# Crystals that contain palladium: volume per atom, net spin moment per atom and density

This table records the volume per atom, net spin moment per atom and density calculated for 11 crystals that contain palladium. VASP 6.6.1 was used with PBEsol throughout.

| crystal | structure | volume per atom (Å³) | net moment per atom (μB) | density (g/cm³) |
|---|---|---|---|---|
| MnPdS2 | Pmm2 | 18.23 | 0.9 | 5.1 |
| Fe4Co2NiPd | Pmma | 11.42 | 1.8 | 9.2 |
| Fe3Co3Pd | R3 | 11.48 | 1.9 | 9.3 |
| VNi2Pd3Ge3 | Amm2 | 13.79 | 0.2 | 9.4 |
| Fe2Co3Pd | P3m1 | 11.55 | 1.7 | 9.5 |
| Co6NiPd | Pmn2_1 | 10.98 | 1.4 | 9.8 |
| Co5Pd | R32 | 11.15 | 1.4 | 10.0 |
| MnFe2Ni5Pd4 | Pmm2 | 12.27 | 1.2 | 10.0 |
| Co2NiPd | P2_1/m | 11.56 | 1.1 | 10.2 |
| Co2Pd | I4/mmm | 11.90 | 1.2 | 10.4 |
| Co4PdPt5 | P4/m | 13.50 | 1.0 | 16.2 |

Crystals with a larger net spin moment per atom mostly had a smaller volume per atom. One counterexample was Fe3Co3Pd, whose net spin moment per atom of 1.9 μB was larger than that of Co6NiPd, at 1.4 μB. Its volume per atom, 11.48 Å³, was nevertheless larger than the 10.98 Å³ found for Co6NiPd. Of the crystals in the table, 8 contain cobalt. Their volume per atom averaged 11.69 Å³, whereas the others averaged 14.76 Å³. The largest volume per atom in the table, 18.23 Å³, was found for MnPdS2. The smallest, 10.98 Å³, was found for Co6NiPd.